### Calculated elastic constant C11, band gap, volume per atom and density of crystals of two elements

Calculations with LDA+SOC in the unnamed plane-wave code supply the elastic constant C11, band gap, volume per atom and density of the 6 crystals of two elements gathered in the following table.

```
crystal  structure  C11 (GPa)  band gap (eV)  volume per atom (Å³)  density (g/cm³)
PtPb2     fluorite      134.7           0.00                 24.27             13.9
TaPd        P4/nmm      285.0           0.00                 15.73             15.2
ThAl2       P6/mmm      198.4           0.00                 22.29              7.1
Y2Se3        P-3m1       83.7           0.91                 25.03              5.5
Y2S3         P-3m1      105.8           1.50                 21.96              4.1
Y2O3         P-3m1      278.3           4.14                 12.88              5.8
```

- Between Y2Se3 and TaPd lies the full spread in elastic constant C11, from 83.7 GPa to 285.0 GPa.
- A larger volume per atom is, for the most part, accompanied by a lower elastic constant C11.
- One exception is PtPb2: its volume per atom is larger than that of Y2S3 (24.27 Å³ against 21.96 Å³), yet its elastic constant C11, 134.7 GPa, is higher than that of Y2S3, 105.8 GPa.
- Down the series Y2O3 278.3 GPa, Y2S3 105.8 GPa, Y2Se3 83.7 GPa, the elastic constant C11 falls at each step.
- For ThAl2 and Y2S3, the volume per atom is close (22.29 Å³ and 21.96 Å³), whereas the elastic constant C11 is not (198.4 GPa and 105.8 GPa).